# Films with (001) faces that contain germanium: ionisation energy, minimum direct gap and electron affinity

The following table gives calculated values for the ionisation energy, minimum direct gap and electron affinity of 7 films with (001) faces that contain germanium. All values come from LDA calculations performed in CP2K.

```
crystal,crystal structure,film,ionisation energy (eV),minimum direct gap (eV),electron affinity (eV)
Ge2PbSe3(001),–,"9 Å, Ge at the surface",5.37,0.583,4.787
GeSn(001),Pmma,"6.2 Å, H-capped",4.99,0.947,4.080
SiGe(001),Pmma,"11.0 Å, H-capped",4.55,1.065,3.484
Ge2Sn(001),C2/m,"5.4 Å, H-capped",4.74,1.213,3.530
Ge(001),diamond,"8.5 Å, H-capped",4.57,1.381,3.188
SiGeO4(001),P2_1/c,9.3 Å,7.46,2.556,4.902
Al2Ge2O7(001),C2/c,13.7 Å,8.07,3.656,4.417
```

As a rule, those crystals whose electron affinity is larger also have an ionisation energy that is higher. An exception is Ge2PbSe3(001) compared with Al2Ge2O7(001). Its electron affinity is larger: 4.787 eV versus 4.417 eV. Its ionisation energy is lower: 5.37 eV versus 8.07 eV. Of all the entries, SiGeO4(001) shows the largest electron affinity (4.902 eV) and Ge(001) the smallest (3.188 eV).